The table lists densities of states near the Fermi level for 9 crystals of space group P6_3/mmc, calculated with PBEsol in FLEUR MaX-R8.1. All structures used here come from a prior relaxation with r2SCAN. The column for mean atomic mass is taken from the formula, not from the calculations.

```
crystal  DOS within 0.2 eV of the Fermi level (states/eV per atom)  mean atomic mass (u)
CrN                                                           0.69                    33
Ti2AlN                                                        0.46                    34
MoC                                                           0.35                    54
RuMoN2                                                        0.76                    56
Ni2Ge                                                         0.62                    63
Ta2AlC                                                        0.34                   100
ZnSn3                                                         0.49                   105
InAg2                                                         0.25                   110
Sn                                                            0.05                   119
```

The density of states near the Fermi level and the mean atomic mass tend to move in opposite directions: a higher density of states near the Fermi level usually comes with a lower mean atomic mass. An exception appears with RuMoN2 (density of states near the Fermi level 0.76 states/eV per atom, mean atomic mass 56 u) and Ti2AlN (density of states near the Fermi level 0.46 states/eV per atom, mean atomic mass 34 u): the crystal with the higher density of states near the Fermi level, RuMoN2, has the higher mean atomic mass.

Of the crystals in the table, 3 contain nitrogen. Their mean density of states near the Fermi level is 0.64 states/eV per atom, and that of the others is 0.35 states/eV per atom. Of all entries, RuMoN2 has the highest density of states near the Fermi level (0.76 states/eV per atom) and Sn the lowest density of states near the Fermi level (0.05 states/eV per atom).